## A comparison of maximum zone-centre phonon frequency without LO shift, mean nearest-neighbour distance, shear modulus and formation energy for crystals that contain silver

The table below lists the maximum zone-centre phonon frequency without LO shift, mean nearest-neighbour distance, shear modulus and formation energy of 18 crystals that contain silver, all of which were calculated with PET-OMat-S in UPET.

| crystal | max. phonon at Γ, no LO shift (cm⁻¹) | mean nearest-neighbour distance (Å) | shear modulus (GPa) | formation energy (eV/atom) |
|---|---|---|---|---|
| NiAg (R-3m) | 236 | 2.708 | 50.3 | 0.268 |
| GdZn2AgPt2 (Imm2) | 255 | 2.725 | 45.6 | −0.694 |
| AgSn3 (I4/mmm) | 111 | 3.267 | 5.1 | 0.046 |
| TaAgN2 (R-3m) | 706 | 2.108 | 50.7 | −0.520 |
| InAg2Au (P4/mmm) | 135 | 2.931 | 16.1 | −0.110 |
| TiAgPt2 (P4/mmm) | 188 | 2.806 | 49.0 | −0.465 |
| Y2AgAuSb4 (P-4m2) | 152 | 3.026 | 30.5 | −0.645 |
| NiAg5Sn2 (Pm) | 158 | 2.830 | 13.5 | 0.017 |
| In4NiAg (P4/mmm) | 172 | 2.745 | 25.5 | −0.083 |
| Ag5Pd3 (I4/mmm) | 182 | 2.862 | 35.3 | −0.067 |
| ScAgS2 (P3m1) | 341 | 2.525 | 21.3 | −1.223 |
| GaCuAg5Sn (Pmm2) | 159 | 2.839 | 15.8 | 0.011 |
| Ag3Pt (Pnnm) | 178 | 2.869 | 35.8 | −0.015 |
| Co2AgPd (P2/m) | 256 | 2.694 | 57.6 | 0.277 |
| InCoAgPd (P3m1) | 216 | 2.712 | 28.7 | 0.161 |
| NiCu3Ag2 (C2/m) | 230 | 2.609 | 38.8 | 0.140 |
| NiCu2Ag (I-4m2) | 235 | 2.631 | 43.6 | 0.125 |
| Li2InAg (F-43m) | 330 | 2.855 | 19.1 | −0.312 |

In most cases, the crystals with a larger mean nearest-neighbour distance are the ones whose maximum zone-centre phonon frequency without LO shift is lower, so the two properties tend to change in opposite directions. Not all crystals fit this pattern, as the case of Li2InAg and InCoAgPd shows: the mean nearest-neighbour distance of Li2InAg is larger (2.855 Å against 2.712 Å), while its maximum zone-centre phonon frequency without LO shift is higher (330 cm⁻¹ against 216 cm⁻¹). Another case that goes against the trend involves GdZn2AgPt2 and NiCu3Ag2, where the mean nearest-neighbour distance of GdZn2AgPt2 (2.725 Å) is larger than that of NiCu3Ag2 (2.609 Å), while the maximum zone-centre phonon frequency without LO shift of GdZn2AgPt2, at 255 cm⁻¹, is higher than that of NiCu3Ag2, at 230 cm⁻¹. Of all the crystals in the table, TaAgN2 has the highest maximum zone-centre phonon frequency without LO shift at 706 cm⁻¹, while AgSn3 has the lowest maximum zone-centre phonon frequency without LO shift at 111 cm⁻¹.